Calculated density, band gap and mean nearest-neighbour distance of crystals that contain hydrogen

What follows is a table of density, band gap and mean nearest-neighbour distance for 7 crystals that contain hydrogen, computed with VASP 6.6.1 at the LDA level.

| crystal | density (g/cm³) | band gap (eV) | mean nearest-neighbour distance (Å) |
|---|---|---|---|
| SrPbH4 (P-6m2) | 6.880 | 0.00 | 2.40 |
| MoH (P4_2/mmc) | 8.804 | 0.00 | 1.81 |
| Ag2H (CdI2 type) | 10.295 | 0.00 | 2.10 |
| Sr2HN (R-3m) | 4.255 | 1.71 | 2.60 |
| RbKH4N2 (Pm) | 2.567 | 2.10 | 1.47 |
| NaLiH2 (P4/mmm) | 1.263 | 3.40 | 2.19 |
| NiHO2 (Cmcm) | 5.087 | 0.00 | 1.54 |

Among the crystals listed, the highest density belongs to Ag2H (10.295 g/cm³) and the lowest density to NaLiH2 (1.263 g/cm³). The band gaps and densities in the table broadly move in opposite directions, so that a crystal with a larger band gap usually has a lower density.

Band gaps calculated with LDA are usually smaller than measured ones.